### Data on sheets that contain selenium: ionisation energy, minimum direct gap and electron affinity

Listed here are 17 sheets that contain selenium with their ionisation energy, minimum direct gap and electron affinity. All values were calculated with HSE06@PBE in GPAW. Geometries come from an earlier relaxation with PBE+D3(BJ).

| crystal | form | ionisation energy (eV) | minimum direct gap (eV) | electron affinity (eV) |
|---|---|---|---|---|
| MoSe2 | 2 layers | 5.212 | 2.10 | 3.614 |
| Sb2Se3 | 3 layers | 5.252 | 1.34 | 4.027 |
| ReSeS | 2 layers | 5.541 | 1.87 | 3.727 |
| HfPt2Se6 | 2 layers | 5.567 | 1.30 | 4.517 |
| Bi2TeSe2 | 3 layers | 5.683 | 1.07 | 4.614 |
| HfSe2 | 3 layers | 5.869 | 2.34 | 4.712 |
| ZrHf2Se6 | 3 layers | 5.872 | 2.04 | 4.780 |
| GaSe | turned 180°, Se over Ga | 5.884 | 2.31 | 3.624 |
| Hf3Se5S | 2 layers | 5.986 | 1.51 | 4.715 |
| GaIn3Se3S | 2 layers | 6.080 | 1.81 | 4.335 |
| Hf4Se5S3 | 2 layers | 6.093 | 1.40 | 4.716 |
| InSe | turned 180°, Se over Se | 6.125 | 1.88 | 4.297 |
| ZrSeS | turned 180°, S over S | 6.224 | 2.28 | 4.787 |
| GeSn2Se6 | single layer | 6.250 | 1.45 | 5.210 |
| HfSn2Se6 | 2 layers | 6.270 | 1.50 | 5.360 |
| SnSe2 | turned 180°, Se over Se | 6.379 | 1.59 | 5.173 |
| BiSbSe2I2 | 2 layers | 6.467 | 2.10 | 4.433 |

The minimum direct gap ranges from 1.07 eV for Bi2TeSe2 to 2.34 eV for HfSe2. In this set of crystals, the minimum direct gap does not follow the electron affinity in any clear way. ZrHf2Se6 and Hf4Se5S3 have nearly the same electron affinity (4.780 eV and 4.716 eV) but clearly different values of minimum direct gap (2.04 eV and 1.40 eV).